Films with (110) faces: calculated density of states near the Fermi level and work function

Below are the density of states near the Fermi level and work function for 13 films with (110) faces. All values come from PBEsol calculations that I ran in GPAW. Before these calculations, all structures had been relaxed with PBE.

| crystal | crystal structure | film | DOS within 0.2 eV of the Fermi level (states/eV per atom) | work function (eV) |
|---|---|---|---|---|
| InAuPdPt(110) | Pmm2 | 9.5 Å | 0.39 | 4.95 |
| GaCo(110) | – | 12 Å, Ga at the surface | 0.60 | 4.92 |
| AlCo(110) | CsCl type | 22.2 Å | 0.48 | 4.88 |
| Nb(110) | bcc | 14.0 Å | 1.43 | 4.61 |
| CuW(110) | P4/mmm | 7.5 Å | 0.77 | 4.49 |
| Li5Ga6Ru5Ge4(110) | – | 11 Å, Ge at the surface | 0.54 | 4.33 |
| AgPb(110) | CsCl type | 15.5 Å | 0.47 | 4.10 |
| Hf2TiC3(110) | – | 10 Å, Ti at the surface | 0.31 | 4.05 |
| MoN(110) | I4/mmm | 8.0 Å | 0.51 | 3.92 |
| Ti2Ag(110) | I4/mmm | 10.4 Å | 1.50 | 3.92 |
| ScAg(110) | CsCl type | 14.6 Å | 1.04 | 3.69 |
| TiTaC2(110) | P4/mmm | 4.4 Å | 0.37 | 3.61 |
| ZrTaC2(110) | P4/mmm | 6.9 Å | 0.28 | 3.47 |

Knowing the density of states near the Fermi level of a crystal in this set tells me little about its work function. Crystals that contain carbon (3 of them) average 3.71 eV in work function, while the remaining ones average 4.38 eV. No crystal in the table exceeds InAuPdPt(110) in work function (4.95 eV), and none falls below ZrTaC2(110) (3.47 eV).